The table below lists the electron affinity, band gap and ionisation energy of 20 single layers, calculated with HSEsol in VASP 6.6.1. The crystal structures used here had been relaxed beforehand with PBEsol.

```
crystal,electron affinity (eV),band gap (eV),ionisation energy (eV)
HfSn3Se8,5.691,0.9,6.605
TiS3,4.774,1.1,5.849
Hf2Se3S,4.981,1.2,6.157
BiSbS3,5.161,1.2,6.396
Hf2TiS6,5.359,1.3,6.653
Sb2Se3,4.646,1.4,6.083
ZrHf4SnS12,5.533,1.5,7.043
PtSnSe2S2,4.526,1.5,6.057
Sb4Se5S,4.558,1.5,6.108
Ge4SeS3,3.058,1.7,4.720
HfS3,4.671,1.8,6.519
ZrS3,4.647,1.9,6.555
Mo3Te2Se4,3.598,1.9,5.523
PtSnS4,4.618,2.1,6.762
CrBr3,4.301,3.2,7.526
BiBr3,4.069,3.8,7.858
InBr3,3.948,4.2,8.167
TlF,2.024,4.5,6.518
ZnCdBr4,3.265,4.6,7.902
MgAl2H8,2.886,5.8,8.653
```

Of all the crystals in the table, HfSn3Se8 has the largest electron affinity (5.691 eV) and TlF has the smallest electron affinity (2.024 eV). Crystals with a larger band gap tend to have a smaller electron affinity, though not without exceptions. The trend has exceptions. CrBr3 has a larger band gap than Ge4SeS3 (3.2 eV against 1.7 eV), yet its electron affinity, 4.301 eV, is larger than that of Ge4SeS3, 3.058 eV. Mean electron affinity: 5.247 eV for the 5 crystals that contain hafnium, 4.005 eV for all others.